Density and mean nearest-neighbour distance across crystals that contain copper

We ran PET-OMat-S calculations in UPET on 16 crystals that contain copper, and what you see in the table are the resulting density and mean nearest-neighbour distance. The mean atomic mass isn't something we calculated. It follows directly from the formula.

```
crystal,mean atomic mass (u),density (g/cm³),mean nearest-neighbour distance (Å)
Co2CuO4 (spinel),35.1,6.1,1.926
Be3Cu (C2/m),22.6,4.3,2.224
Al2Cu2SbPCl2 (C2),50.6,3.3,2.290
FeCu2GeS4 (I-42m),48.0,4.3,2.297
Mn6FeCu (Pm-3),56.1,8.4,2.297
ZnInCdCuS4 (I-4),60.5,4.5,2.387
Co5Cu3 (P-6m2),60.7,9.0,2.475
CdCu2SnSe4 (I-42m),84.3,5.5,2.495
Cu3Ir (Fm-3m),95.7,12.5,2.543
MnCu4Sn (R3m),71.3,8.3,2.607
Cs3Cu8Se6 (C2/m),81.2,5.9,2.623
TiNbCu2 (Pmmm),67.0,7.6,2.634
YZrCu2Ru2 (P3m1),84.9,8.4,2.709
Ta4Al8Cu3Pt (Immm),82.8,8.8,2.710
In8CoCuPd2 (P422),104.5,8.5,2.775
YCu (Pnma),76.2,5.9,2.789
```

For mean nearest-neighbour distance, the two ends are YCu at 2.789 Å and Co2CuO4 at 1.926 Å. There's a tendency here. Where the mean atomic mass is higher, the mean nearest-neighbour distance is usually larger as well. Not every crystal fits, though. Cu3Ir has a mean atomic mass of 95.7 u against 76.2 u for YCu, but its mean nearest-neighbour distance, at 2.543 Å, is smaller than the 2.789 Å of YCu. We can write down one more exception with CdCu2SnSe4 and TiNbCu2. The mean atomic mass is higher for CdCu2SnSe4, 84.3 u compared with 67.0 u for TiNbCu2. For mean nearest-neighbour distance, though, the value of CdCu2SnSe4, 2.495 Å, is smaller than the value of TiNbCu2, 2.634 Å.